Calculated formation energy, density and mean nearest-neighbour distance of crystals of four elements

For 7 crystals of four elements, I calculated the formation energy, density and mean nearest-neighbour distance with SevenNet-0 as implemented in SevenNet. The results are collected in the following table.

\begin{tabular}{lrrr}
\hline
crystal & formation energy (eV/atom) & density (g/cm³) & mean nearest-neighbour distance (Å) \\
\hline
CoNiPtRu (P4mm) & 0.030 & 13.63 & 2.5727 \\
In4Ni6AgPd (Pmm2) & -0.046 & 8.52 & 2.5381 \\
Al4NiIr2Ru (R-3m) & -0.862 & 10.06 & 2.5600 \\
La2GaPt2As (Imm2) & -1.188 & 9.73 & 2.7390 \\
HfNbPb2O6 (Fm-3m) & -2.249 & 9.19 & 2.2226 \\
NaYZr2O6 (Amm2) & -3.059 & 4.46 & 2.1077 \\
LaY2ScO6 (R3) & -3.499 & 5.11 & 2.2097 \\
\hline
\end{tabular}

Of the crystals in the table, CoNiPtRu has the highest formation energy (0.030 eV/atom) and LaY2ScO6 the lowest (-3.499 eV/atom). The density and the formation energy mostly rise together in this table: a higher density usually goes with a higher formation energy. The tendency does not hold for La2GaPt2As and In4Ni6AgPd. The density of La2GaPt2As is higher (9.73 g/cm³, against 8.52 g/cm³ for In4Ni6AgPd). Its formation energy is lower (-1.188 eV/atom, against -0.046 eV/atom). Of the crystals in the table, 3 contain oxygen. Their mean formation energy is -2.936 eV/atom, while that of the others is -0.516 eV/atom.